### Results for chlorine-doped crystals: substitution energy, change in volume per atom and distance to the site's neighbours

The following table holds the substitution energy, change in volume per atom and distance to the site's neighbours of 18 chlorine-doped crystals. All values come from calculations with r2SCAN in VASP.

| crystal | crystal structure | defect | substitution energy (eV) | change in volume (%) | mean distance to neighbours (Å) |
|---|---|---|---|---|---|
| GeO2 | P4_2/mnm | Cl-doped, cell of 24 atoms | 5.8 | 8.6 | 2.275 |
| BaIr2B2 | I4/mmm | Cl-doped, cell of 25 atoms | -0.2 | 4.3 | 2.857 |
| NaTlO2 | R-3m | Cl-doped, cell of 28 atoms | 1.2 | 5.7 | 2.676 |
| AlMoB | Cmcm | Cl-doped, cell of 30 atoms | 6.6 | 5.2 | 2.171 |
| Al2GaF9 | Cmmm | Cl-doped, cell of 24 atoms | 4.0 | 4.5 | 2.178 |
| W2C | P-31m | Cl-doped, cell of 27 atoms | 5.9 | 4.2 | 2.364 |
| PbO2 | rutile | Cl-doped, cell of 24 atoms | 0.7 | 5.3 | 2.606 |
| BAs | zinc blende | Cl-doped, cell of 54 atoms | 4.4 | 1.0 | 2.348 |
| LiNbO2 | P6_3/mmc | Cl-doped, cell of 32 atoms | 5.7 | 3.9 | 2.347 |
| Zr2As3Se | P4mm | Cl-doped, cell of 24 atoms | 0.4 | 0.0 | 2.902 |
| Zr4CN3 | P2/m | Cl-doped, cell of 32 atoms | 3.0 | 3.0 | 2.517 |
| Ti3CrN4 | P4/mmm | Cl-doped, cell of 32 atoms | 4.2 | 4.3 | 2.390 |
| KLaTi2O6 | P4/mmm | Cl-doped, cell of 40 atoms | 3.5 | 3.4 | 2.312 |
| PbSe2 | I4/mcm | Cl-doped, cell of 24 atoms | -0.3 | 0.4 | 2.959 |
| Sr3Hf2TaO9 | P4/mmm | Cl-doped, cell of 30 atoms | 5.3 | 4.0 | 2.437 |
| Cd4Te3Se | Pmm2 | Cl-doped, cell of 32 atoms | 0.7 | 1.5 | 2.857 |
| SrSe | rock salt | Cl-doped, cell of 32 atoms | 0.8 | -0.9 | 3.199 |
| Sr3AlO | Pm-3m | Cl-doped, cell of 40 atoms | 2.4 | 3.8 | 2.847 |

In most cases a higher substitution energy comes with a smaller distance to the site's neighbours. A comparison of Cl-doped W2C and Cl-doped Al2GaF9 runs against this tendency. Cl-doped W2C has the higher substitution energy of the two (5.9 eV against 4.0 eV), while its distance to the site's neighbours (2.364 Å) is larger than that of Cl-doped Al2GaF9 (2.178 Å). Cl-doped Sr3Hf2TaO9 and Cl-doped KLaTi2O6 contradict the tendency too. The substitution energy is 5.3 eV for Cl-doped Sr3Hf2TaO9 and 3.5 eV for Cl-doped KLaTi2O6, so Cl-doped Sr3Hf2TaO9 has the higher substitution energy, yet the distance to the site's neighbours of Cl-doped Sr3Hf2TaO9, at 2.437 Å, is larger than the value of 2.312 Å for Cl-doped KLaTi2O6. For the 4 crystals that contain selenium, the mean distance to the site's neighbours is 2.979 Å, compared with 2.452 Å for the rest.